### Table of density of states near the Fermi level and Fermi velocity for crystals of space group I4/mmm

The density of states near the Fermi level and Fermi velocity in the following table are calculated values. They were obtained with optB86b-vdW in VASP for 7 crystals of space group I4/mmm. The crystal structures were relaxed beforehand with PBEsol, a different method from the one used for these calculations. Unlike the other columns, the mean atomic mass comes straight from the formula and not from the calculations.

| crystal | mean atomic mass (u) | DOS within 0.2 eV of the Fermi level (states/eV per atom) | mean Fermi velocity (×10⁵ m/s) |
|---|---|---|---|
| RuSi2 | 52.41 | 0.624 | 4.87 |
| Re2Si | 133.50 | 0.409 | 6.51 |
| VSi2 | 35.70 | 0.406 | 5.01 |
| Al | 26.98 | 0.406 | 14.54 |
| Ga3Au | 101.53 | 0.387 | 12.51 |
| MnAu2 | 149.63 | 0.328 | 7.80 |
| NbGa3 | 75.52 | 0.153 | 3.49 |

For these crystals, knowing the Fermi velocity tells you little about the mean atomic mass. The 3 crystals that contain silicon have a mean Fermi velocity of 5.46 ×10⁵ m/s, the others one of 9.58 ×10⁵ m/s.